This table holds calculated mean nearest-neighbour distance and density for 14 crystals that contain arsenic. The method was r2SCAN, and the program was the unnamed code.

| crystal | structure | mean nearest-neighbour distance (Å) | density (g/cm³) |
|---|---|---|---|
| GaAl3As4 | R3m | 2.46 | 4.1 |
| ZrCoAs | P4_2/mmc | 2.56 | 7.3 |
| ZnAs2 | I4_122 | 2.47 | 5.6 |
| Al2In2As3P | Pmm2 | 2.47 | 4.5 |
| Na2ZnHgAs2 | P-4m2 | 2.82 | 5.8 |
| In3As2P | P3m1 | 2.60 | 5.3 |
| Sc5As4Se | I4/m | 2.70 | 4.9 |
| AsNO | I2_12_12_1 | 1.74 | 3.9 |
| AlInAs2 | Pmn2_1 | 2.50 | 4.8 |
| Ga3In4As7 | R3m | 2.53 | 5.4 |
| Ga2SbAs | Pmm2 | 2.54 | 5.4 |
| LuAsO4 | I4_1/amd | 1.78 | 6.9 |
| AlGa3As2N2 | Cmm2 | 2.10 | 5.3 |
| K2ZnCdAs2 | P-6m2 | 2.88 | 4.0 |

No clear trend links the mean nearest-neighbour distance to the density here.